The table below lists the formation energy, minimum optical phonon frequency and band gap of 12 crystals that contain caesium, which I calculated with PBEsol in Quantum ESPRESSO.

| crystal | formation energy (eV/atom) | min. optical phonon at Γ (cm⁻¹) | band gap (eV) |
|---|---|---|---|
| Cs2HgS2O6 (R-3m) | -1.4222 | 62 | 1.52 |
| CsTiCuN2 (P-4m2) | -0.6352 | 55 | 0.49 |
| CsYTe2 (R-3m) | -1.4045 | 54 | 1.08 |
| Cs2AgAsCl6 (Fm-3m) | -1.2907 | 48 | 1.04 |
| Cs2ClF (R-3m) | -2.3274 | 47 | 5.07 |
| CsRbTiF6 (P3m1) | -3.2951 | 45 | 5.03 |
| CsBrF (I4/mmm) | -1.9391 | 34 | 2.53 |
| CsAgCl2 (Cmcm) | -1.2602 | 31 | 2.25 |
| CsRbGe2Br6 (Pm) | -1.2148 | 18 | 2.99 |
| CsRbClF (P4/mmm) | -2.2426 | -82 | 4.50 |
| CsNaNiF6 (F-43m) | -2.1360 | -82 | 1.70 |
| CsAlSe2 (Fd-3m) | -0.8138 | -95 | 0.53 |

On the whole, the band gap is smaller where the formation energy is higher. I note CsRbGe2Br6 against Cs2HgS2O6 as an exception: the formation energy is -1.2148 eV/atom vs. -1.4222 eV/atom, so the formation energy of CsRbGe2Br6 is higher, while its band gap, 2.99 eV, is larger than the 1.52 eV I get for Cs2HgS2O6.

I see the same break in the pattern for CsAgCl2 compared with CsYTe2. CsAgCl2 has a higher formation energy, -1.2602 eV/atom to -1.4045 eV/atom, while its band gap (2.25 eV) is larger than that of CsYTe2 (1.08 eV). CsTiCuN2 has the highest formation energy in the table, -0.6352 eV/atom, and CsRbTiF6 has the lowest formation energy, -3.2951 eV/atom.

PBEsol usually underestimates band gaps compared with measurement. Reading the phonon table: any frequency given with a minus sign is really an imaginary one. A structure with such a mode is not stable in this form.